Here are density, formation energy and density of states near the Fermi level for 20 crystals that contain tantalum. The calculations used PBE and were carried out in VASP 6.6.1.

| crystal | density (g/cm³) | formation energy (eV/atom) | DOS within 0.2 eV of the Fermi level (states/eV per atom) |
|---|---|---|---|
| Ta2S5 (Cmmm) | 5.01 | -0.62 | 0.542 |
| TaVMoSi6 (P2) | 6.67 | -0.46 | 0.401 |
| Sr2TaRuO6 (P4/mmm) | 7.04 | -2.46 | 0.259 |
| BaCaTa2O6 (I-42m) | 7.79 | -2.81 | 0.248 |
| Ta2Nb3P5 (Amm2) | 8.26 | -0.99 | 0.197 |
| TaNbP2 (Pmma) | 8.61 | -0.58 | 0.600 |
| Ta3Si5 (Pmmm) | 9.17 | -0.23 | 0.372 |
| TaNb4CN4 (P3m1) | 9.33 | -1.00 | 0.309 |
| TiTaGe2 (Pmm2) | 9.33 | -0.29 | 0.470 |
| ZrTaNb2N4 (Cm) | 9.43 | -1.07 | 0.368 |
| TaNbN2 (Pmc2_1) | 9.62 | -0.80 | 0.295 |
| TaSi (Cmmm) | 10.96 | -0.23 | 0.412 |
| TiTa3NbC5 (R3m) | 11.18 | -0.71 | 0.308 |
| ZrTa3C4 (Pmm2) | 11.72 | -0.20 | 0.792 |
| Ta3VC4 (Cmmm) | 12.39 | -0.58 | 0.381 |
| TaCu (R-3m) | 12.91 | 0.27 | 0.767 |
| TaB (rock salt) | 13.09 | -0.66 | 0.186 |
| TaCu (C2/m) | 13.09 | 0.26 | 0.722 |
| TaW2MoC4 (Pmm2) | 13.35 | -0.21 | 0.368 |
| Ta3W2C5 (Immm) | 14.74 | -0.30 | 0.393 |

The formation energy ranges from -2.81 eV/atom for BaCaTa2O6 to 0.27 eV/atom for TaCu (R-3m). The formation energies mostly follow the densities of states near the Fermi level. A crystal with a higher density of states near the Fermi level usually has a higher formation energy. Ta2S5 and TaW2MoC4 are one exception to this. The density of states near the Fermi level of Ta2S5 is higher (0.542 states/eV per atom against 0.368 states/eV per atom). Its formation energy is lower (-0.62 eV/atom against -0.21 eV/atom). Whether all of these crystals can be made is not shown by these calculations. Some have never been made.